VASP calculations with PBE gave the density and volume per atom of the 11 crystals that contain gallium in the table. The mean atomic mass is not a calculated result but follows from the formula.

| crystal | density (g/cm³) | volume per atom (Å³) | mean atomic mass (u) |
|---|---|---|---|
| GaIr3 (Fm-3m) | 18.0 | 14.88 | 161.60 |
| GaIr4Ru (F-43m) | 16.3 | 16.00 | 156.61 |
| Ta3GaC3 (Pm-3m) | 12.3 | 12.48 | 92.66 |
| Ga4BiP3 (P-4m2) | 5.1 | 23.62 | 72.60 |
| Ga3InP4 (Cmmm) | 5.1 | 18.22 | 55.99 |
| GaInO (P4mm) | 4.9 | 22.53 | 66.85 |
| Ga4P3N (I-42m) | 4.4 | 18.18 | 48.23 |
| GaAl3As4 (P-4m2) | 4.0 | 23.63 | 56.29 |
| Al5GaAs6 (C2) | 3.8 | 23.60 | 54.51 |
| Ga3I2 (P-6m2) | 3.4 | 45.73 | 92.59 |
| Sc2GaSbAs2 (P6/mmm) | 3.0 | 39.22 | 71.87 |

Sorting by volume per atom roughly reverses the order by density, with lower densities mostly among crystals of larger volume per atom. An exception: Ga4BiP3 has a larger volume per atom than Ga4P3N (23.62 Å³ against 18.18 Å³), yet its density is higher (5.1 g/cm³ against 4.4 g/cm³). Although its atoms take up more room, Ga4BiP3 is denser than Ga4P3N. The reason is the mean atomic mass, 72.60 u for Ga4BiP3 against 48.23 u for Ga4P3N, since density is mean atomic mass over volume per atom. Of all entries, Ga3I2 reaches the largest volume per atom, 45.73 Å³, while Ta3GaC3 has the smallest volume per atom, 12.48 Å³. PBE tends to overestimate volumes slightly. The densities are therefore slightly below measured ones.